## Maximum shift of a host atom, defect formation energy and density of states near the Fermi level of point defects in crystals that contain aluminium, calculated values

For 12 point defects in crystals that contain aluminium, we calculated the maximum shift of a host atom, defect formation energy and density of states near the Fermi level with PBEsol, using the unnamed code. The results are given below.

```
crystal,crystal structure,defect,max. shift of a host atom (Å),defect formation energy (eV),DOS within 0.4 eV of the Fermi level (states/eV per atom)
Ti6AlSiC4,P-6m2,"Al vacancy, cell of 47 atoms",0.031,3.1,0.399
TiV3Al2C2,P3m1,"Al-on-V antisite (site 1 of 3), cell of 32 atoms",0.050,1.7,0.480
TiAl2,Cmmm,"Al vacancy (site 3 of 3), cell of 35 atoms",0.063,1.9,0.559
TiNbAl6,C2/m,"H interstitial, cell of 25 atoms",0.073,0.0,0.261
Nb3AlC2,P6_3/mmc,"Al vacancy, cell of 47 atoms",0.074,3.3,0.353
LaAl2Ge2,P-3m1,"Ge-on-Al antisite, −1.5% biaxial strain in the (0001) plane, cell of 45 atoms",0.092,0.7,0.368
Ti3AlN4,P3m1,"N vacancy (site 3 of 4), cell of 31 atoms",0.143,4.2,0.549
Al5Co2Ni3,Cmmm,"Al-on-Ni antisite (site 1 of 2), cell of 40 atoms",0.143,1.7,0.469
Al3NiRu,I4mm,"Ru vacancy, cell of 24 atoms",0.174,2.1,0.365
TiAlO3,R3c,"Ti-on-Al antisite, cell of 40 atoms",0.175,-0.8,0.418
MgAl2Cu,Cmcm,"Mg-on-Cu antisite, cell of 32 atoms",0.201,1.9,0.270
LaYAl6,P-6m2,"La vacancy, cell of 47 atoms",0.312,3.4,0.399
```

No systematic trend connects the maximum shift of a host atom with the density of states near the Fermi level in the table. The La vacancy in LaYAl6 has the largest maximum shift of a host atom in the table, and the Al vacancy in Ti6AlSiC4 has the smallest maximum shift of a host atom. The mean maximum shift of a host atom is 0.052 Å among the 3 crystals that contain carbon and 0.153 Å among the rest.

The defects are neutral, and their energies refer to atoms exchanged with the pure elements.